**Results for crystals of two elements: band gaps**

For 9 crystals of two elements, the table shows the band gaps. These were obtained from RPBE+D3(BJ) calculations in VASP 6.6.1. Unlike the other columns, the mean atomic mass comes from the formula alone.

| crystal | mean atomic mass (u) | band gap (eV) |
|---|---|---|
| CdTe (zinc blende) | 120.00 | 1.22 |
| AlAs (zinc blende) | 50.95 | 1.62 |
| HgTe (zinc blende) | 164.09 | 0.00 |
| HfC (rock salt) | 95.25 | 0.00 |
| CuI (zinc blende) | 95.22 | 1.77 |
| AlRu (CsCl type) | 64.03 | 0.00 |
| Ga4S (Pm-3m) | 62.19 | 0.00 |
| ZnS (zinc blende) | 48.72 | 2.65 |
| BN (R3m) | 12.41 | 4.19 |

In most cases, a larger band gap goes with a lower mean atomic mass. Compare CdTe with AlRu. The band gap is larger for CdTe (1.22 eV) than for AlRu (0.00 eV). Still, the mean atomic mass of CdTe is higher, at 120.00 u against 64.03 u. CuI and Ga4S also depart from the trend. With 1.77 eV, CuI has a larger band gap than Ga4S, which has 0.00 eV. The mean atomic mass of CuI (95.22 u) is still higher than the mean atomic mass of Ga4S (62.19 u).